Table of electron affinity and minimum direct gap: films with (110) faces

Here you will find 7 films with (110) faces together with their electron affinity and minimum direct gap. Every value comes from an r2SCAN calculation run in VASP 6.6.1. The structures used here were relaxed beforehand with PBE.

| crystal | crystal structure | film | electron affinity (eV) | minimum direct gap (eV) |
|---|---|---|---|---|
| CdPdO2(110) | Pmna | 7.0 Å | 4.7 | 0.755 |
| GaSb(110) | zinc blende | 13.2 Å | 4.1 | 0.811 |
| GaP(110) | zinc blende | 7.8 Å | 4.1 | 2.155 |
| CaO(110) | rock salt | 6.8 Å | 1.1 | 2.724 |
| BaCl2(110) | fluorite | 10.3 Å | 1.0 | 5.537 |
| KCl(110) | CsCl type | 16.3 Å | 0.8 | 5.056 |
| CsRbClF(110) | P4mm | 12.6 Å | 0.8 | 5.347 |

The mean electron affinity is 0.9 eV for the 3 crystals that contain chlorine and 3.5 eV for all the others. On the whole, electron affinity and minimum direct gap move in opposite directions here: a larger electron affinity usually comes with a smaller minimum direct gap. One exception is BaCl2(110). Its electron affinity is larger than that of KCl(110) (1.0 eV against 0.8 eV), yet its minimum direct gap is larger (5.537 eV against 5.056 eV).